**Single layers: work function and density of states near the Fermi level**

Values of work function and density of states near the Fermi level were computed with LDA in Quantum ESPRESSO for 10 single layers. They are listed below. Structural relaxation had been carried out beforehand with r2SCAN.

| crystal | work function (eV) | DOS within 0.2 eV of the Fermi level (states/eV per atom) |
|---|---|---|
| Re2MoS6 | 4.32 | 0.837 |
| MgC12 | 3.68 | 0.140 |
| Zn3FeBr8 | 5.41 | 0.616 |
| PtS | 5.55 | 0.547 |
| PtTe | 4.84 | 0.606 |
| PtSe | 5.20 | 0.620 |
| Nb2PdS6 | 5.90 | 0.164 |
| Nb2PdSe6 | 5.51 | 0.218 |
| MgGe12 | 4.66 | 0.445 |
| TiSnSe3S | 6.06 | 0.244 |

- Of all crystals in the table, Re2MoS6 has the highest density of states near the Fermi level, at 0.837 states/eV per atom. MgC12 has the lowest, at 0.140 states/eV per atom.
- Comparing the work function with the density of states near the Fermi level for these crystals gives no clear relation.
- PtS and Nb2PdSe6 have nearly the same work function (5.55 eV and 5.51 eV) but clearly different densities of states near the Fermi level (0.547 states/eV per atom and 0.218 states/eV per atom).
- For the 3 crystals that contain platinum, the mean density of states near the Fermi level is 0.591 states/eV per atom. The rest have a mean of 0.381 states/eV per atom.